# Survey of formation energy and lattice parameter a across crystals of space group I4mm that contain sulfur

We consider 7 crystals of space group I4mm that contain sulfur. Their formation energy and lattice parameter a were computed in MACE 0.3.16 at the MACE-MPA-0+D3(BJ) level and are listed below. The column for mean atomic mass is taken from the formula alone, not from the calculations.

| crystal | formation energy (eV/atom) | mean atomic mass (u) | a (Å) |
|---|---|---|---|
| MgSnS2 | -0.904 | 52 | 3.826 |
| Ba2Ca2BiPS | -1.307 | 90 | 5.130 |
| Ba2Ca2BiAsS | -1.367 | 96 | 5.165 |
| Ba2Ca2BiSbS | -1.397 | 103 | 5.224 |
| Y4Cu4Se3SO4 | -2.073 | 59 | 5.466 |
| Y4Cu4SeS3O4 | -2.114 | 53 | 5.420 |
| ScBiSO2 | -2.140 | 64 | 3.676 |

At the top of the range lies Y4Cu4Se3SO4, with a lattice parameter a of 5.466 Å. At the bottom lies ScBiSO2, with 3.676 Å. No clear connection between the lattice parameter a and the formation energy can be seen here. In the series Ba2Ca2BiPS 5.130 Å, Ba2Ca2BiAsS 5.165 Å, Ba2Ca2BiSbS 5.224 Å, one element is replaced by the next one down its group. With each step, the lattice parameter a increases.